### Calculated values of Young's modulus and lattice parameter a for crystals of space group P-42m that contain nitrogen

For 12 crystals of space group P-42m that contain nitrogen, I calculated the Young's modulus and lattice parameter a with PET-MAD-S 1.6 as implemented in UPET 0.3.1. The results are collected in the following table.

```
crystal     Young's modulus (GPa)  a (Å)
In4As2PN                    76.46  5.755
In4AsP2N                    77.87  5.730
In4AsPN2                    92.13  5.473
Y2TiAlN4                   140.86  4.850
YAlGa2N4                   182.59  4.690
YAl2GaN4                   187.37  4.603
YTi2AlN4                   189.98  4.692
YGa6InN8                   201.66  4.657
ScAlGa2N4                  221.51  4.579
ScGa6InN8                  223.83  4.609
ScAl2GaN4                  229.62  4.515
ScAl5Ga2N8                 269.23  4.458
```

In general, the lattice parameter a is smaller where the Young's modulus is higher, though not in every case. This does not hold for YGa6InN8 and YAl2GaN4. Although the Young's modulus of YGa6InN8 is higher (201.66 GPa compared with 187.37 GPa), its lattice parameter a of 4.657 Å is larger than the 4.603 Å of YAl2GaN4. ScAl5Ga2N8 has the highest Young's modulus in the table, at 269.23 GPa, while the lowest Young's modulus, 76.46 GPa, belongs to In4As2PN. Averaged over the 3 crystals that contain phosphorus, the Young's modulus is 82.15 GPa. For the remaining crystals, the mean is 205.18 GPa.